We start from a table of 7 crystals of space group I4/mmm that contain oxygen. For each one it gives the longitudinal speed of sound, lattice thermal conductivity at 300 K and elastic constant C11, as calculated with PBEsol in VASP.

```
crystal,longitudinal speed of sound (km/s),lattice thermal conductivity at 300 K (W/(m K)),C11 (GPa)
Cs2HgO2,2.5,1.1,30.2
Rb2HgO2,2.8,1.8,36.5
K2HgO2,3.3,2.8,43.8
Bi2SeO2,3.7,2.5,164.9
Zr2N2O,7.0,23.4,189.8
Mg4ZnO5,8.6,20.1,328.3
Mg6ZnO7,8.9,20.8,332.2
```

The highest longitudinal speed of sound in the table is that of Mg6ZnO7, at 8.9 km/s. At the other end stands Cs2HgO2, with 2.5 km/s. The order by longitudinal speed of sound and the order by elastic constant C11 are identical here. A mean longitudinal speed of sound of 2.9 km/s is found for the 3 crystals that contain mercury, and one of 7.0 km/s for the rest. Consider K2HgO2 3.3 km/s, Rb2HgO2 2.8 km/s, Cs2HgO2 2.5 km/s. Here a single element moves down its group, and the longitudinal speed of sound becomes smaller at each step.